### Calculated density of states near the Fermi level and maximum atomic spin moment of films with (100) faces

Here we have 15 films with (100) faces. For each one, the density of states near the Fermi level and maximum atomic spin moment were calculated with PBE in VASP.

```
crystal            crystal structure                    film  DOS within 0.2 eV of the Fermi level (states/eV per atom)  max. spin moment of an atom (μB)
TiTaO4(100)                    I-4m2                   3.9 Å                                                      0.473                             0.334
Zr2Al3Co3(100)                     –  8 Å, Co at the surface                                                      1.037                             0.925
VO2(100)                    P4_2/mnm                   4.6 Å                                                      0.414                             1.039
Al3In2Co5Cu5(100)                  –  7 Å, In at the surface                                                      0.897                             1.354
CrCoSi2(100)                    P2_1                   9.1 Å                                                      0.776                             1.560
NaFeAs(100)                        –  8 Å, As at the surface                                                      0.515                             2.016
FeNiB2(100)                    I-4m2                   4.4 Å                                                      0.613                             2.093
CrMoO4(100)                     Cmmm                  13.0 Å                                                      0.408                             2.627
FeNi6(100)                      C2/m                  12.4 Å                                                      1.345                             2.743
MnFe6(100)                      C2/m                   8.9 Å                                                      1.094                             2.755
FeCoNi(100)                     I4mm                   6.2 Å                                                      1.032                             2.894
MnCo2B3(100)                       –  8 Å, Mn at the surface                                                      0.504                             2.899
Fe2CoNi(100)                    Imm2                   6.2 Å                                                      0.926                             2.922
Mn2AlAs(100)                    P2_1                  14.1 Å                                                      0.696                             2.929
MnCoAs2(100)                  Pmn2_1                   5.2 Å                                                      0.664                             3.258
```

FeNi6(100) has the highest density of states near the Fermi level here, 1.345 states/eV per atom. CrMoO4(100) has the lowest, 0.408 states/eV per atom. Does the density of states near the Fermi level follow the maximum atomic spin moment? In this table, not in any clear way. MnCo2B3(100) and Fe2CoNi(100) almost match in maximum atomic spin moment: 2.899 μB against 2.922 μB. In density of states near the Fermi level they differ clearly: 0.504 states/eV per atom against 0.926 states/eV per atom.